For each of 8 crystals of the CsCl type, the following table gives the lattice parameter a, linear thermal expansion coefficient at 300 K and Poisson's ratio as calculated with PBEsol in Quantum ESPRESSO 7.5.

| crystal | a (Å) | linear thermal expansion at 300 K (×10⁻⁶/K) | Poisson's ratio |
|---|---|---|---|
| RbI | 4.35 | 53.86 | 0.261 |
| ZnAu | 3.12 | 20.82 | 0.418 |
| CsCl | 4.06 | 49.94 | 0.255 |
| BeNi | 2.58 | 9.86 | 0.283 |
| LiTl | 3.41 | 34.77 | 0.260 |
| CsI | 4.51 | 50.44 | 0.244 |
| CsBr | 4.23 | 49.95 | 0.250 |
| LiHg | 3.26 | 36.27 | 0.285 |

The lowest Poisson's ratio is found for CsI (0.244), the highest Poisson's ratio for ZnAu (0.418). There is a general tendency for the Poisson's ratio to be lower where the lattice parameter a is larger. Compared with CsCl, RbI has a larger lattice parameter a (4.35 Å vs. 4.06 Å) and still a higher Poisson's ratio (0.261 vs. 0.255), contrary to the trend. Along the series CsCl 0.255, CsBr 0.250, CsI 0.244, where one element moves down its group, the Poisson's ratio decreases at each step.